**Calculated minimum direct gaps: crystals of space group P2_1/c that contain antimony**

Calculations with HSE06@PBE in GPAW gave minimum direct gaps for 6 crystals of space group P2_1/c that contain antimony. The table collects the results. These calculations start from structures relaxed with r2SCAN. The mean atomic mass is taken from the formula, not from the calculations.

| crystal | minimum direct gap (eV) | mean atomic mass (u) |
|---|---|---|
| Sb2O5 | 1.9 | 46 |
| NbSbO4 | 3.7 | 46 |
| Ba2Sb2O5 | 2.6 | 66 |
| NaSb | 1.0 | 72 |
| KSb | 1.1 | 80 |
| CsSb | 1.1 | 127 |

At 3.7 eV, NbSbO4 has the largest minimum direct gap in the table. At the other end stands NaSb, with 1.0 eV. Crystals with a larger minimum direct gap mostly have a lower mean atomic mass. The rule has exceptions. One exception is CsSb. Its minimum direct gap of 1.1 eV exceeds the 1.0 eV of NaSb. Its mean atomic mass, 127 u, is nevertheless higher than the 72 u of NaSb. Split the table by whether the crystals contain oxygen. The 3 that do have a mean minimum direct gap of 2.7 eV. The others have a mean of 1.1 eV.